## Densities of states near the Fermi level for a set of crystals that contain nitrogen

Values of densities of states near the Fermi level for 14 crystals that contain nitrogen are given below. They were calculated with VASP at the rVV10 level. Relaxation of the structures was done earlier with PBE, not with the method used here. The atomic mass column is taken from the formula. It was not calculated.

```
crystal  structure  mean atomic mass (u)  DOS within 0.2 eV of the Fermi level (states/eV per atom)
Ir2N      P6_3/mmc                   133                                                       0.94
Tc2N      P6_3/mmc                    69                                                       0.54
Ta2N      P6_3/mmc                   125                                                       0.51
HfVN2        P-6m2                    64                                                       0.47
ZrTiN2      P4/mmm                    42                                                       0.44
TiN      rock salt                    31                                                       0.43
Re2N      P6_3/mmc                   129                                                       0.38
Hf3TaN4       R-3m                    97                                                       0.35
Hf3NbN4       R-3m                    86                                                       0.34
ZrN      rock salt                    53                                                       0.34
HfTaN2       P-6m2                    97                                                       0.33
Hf3TiN4       R-3m                    80                                                       0.33
HfTiN2       P-6m2                    64                                                       0.28
Hf3RuN4       R-3m                    87                                                       0.24
```

The highest density of states near the Fermi level is found for Ir2N, with 0.94 states/eV per atom. The lowest is found for Hf3RuN4, with 0.24 states/eV per atom. In this table the mean atomic mass and the density of states near the Fermi level show no clear relation. Splitting the table, the 7 crystals that contain hafnium average 0.33 states/eV per atom in density of states near the Fermi level. The others average 0.51 states/eV per atom.